### Crystals that contain tin: band gaps

This file holds band gaps for 11 crystals that contain tin. The values come from mBJ calculations run in VASP. The crystal structures were relaxed with LDA before these calculations. The mean atomic mass is not a calculated result. It follows from the formula.

```
crystal                    band gap (eV)  mean atomic mass (u)
Sr6SnPbO2 (P4/mmm)                 0.000                 88.36
WSn2 (P6_222)                      0.218                140.42
W2MoSn6 (C222)                     0.253                130.65
TiSnO3 (cubic perovskite)          1.373                 42.91
HfGeSn2N4 (Cm)                     1.515                 68.07
TaAlSn2O6 (P4/mmm)                 1.724                 54.13
HfSnN2 (Ima2)                      1.891                 81.30
SnO2 (P3_221)                      3.341                 50.24
ZrSnPb2O6 (R3m)                    4.043                 72.03
Si2SnO6 (C222)                     5.851                 30.10
HfSiSnO6 (P2)                      6.232                 46.81
```

- Among these crystals, the band gap of HfSiSnO6 is largest, at 6.232 eV. The band gap of Sr6SnPbO2 is smallest, at 0.000 eV.
- The table shows a trend. Where the mean atomic mass is higher, the band gap is mostly smaller.
- ZrSnPb2O6 is an exception. Its mean atomic mass is higher than that of TiSnO3 (72.03 u against 42.91 u). Yet its band gap is larger: 4.043 eV against 1.373 eV.
- Mean band gap: 3.223 eV for the 7 crystals that contain oxygen, 0.969 eV for the others.